**Calculated net spin moment per atom outside the frozen 4f shells and volume per atom for crystals that contain aluminium**

The table below lists the net spin moment per atom outside the frozen 4f shells and volume per atom of 8 crystals that contain aluminium, which I calculated with PBE in VASP 6.6.1. The mean atomic mass in the table is not a calculated result. It follows from the formula.

```
crystal             mean atomic mass (u)  net moment per atom, without frozen 4f (μB)  volume per atom (Å³)
TmAlFe (Amm2)                         84                                          0.5                 17.52
DyMnAl4 (Pmma)                        54                                          0.2                 17.66
NdAlCo (Pnma)                         77                                          0.0                 19.18
Dy8MnAl3 (P6_3mc)                    120                                          0.1                 25.83
Dy2Al5Fe12 (R3m)                      59                                          1.2                 13.88
Pr5Al2Co3 (I2_13)                     94                                          0.0                 23.30
Nd3Al2Ni2Ge (Cmcm)                    85                                          0.0                 21.40
PrMn4Al8 (I4/mmm)                     44                                          0.0                 15.57
```

I get the largest volume per atom for Dy8MnAl3, at 25.83 Å³, and the smallest volume per atom for Dy2Al5Fe12, at 13.88 Å³. As a rule in this table, a higher mean atomic mass goes together with a larger volume per atom. An exception is TmAlFe: its mean atomic mass is higher than that of DyMnAl4 (84 u against 54 u), yet its volume per atom is smaller (17.52 Å³ against 17.66 Å³).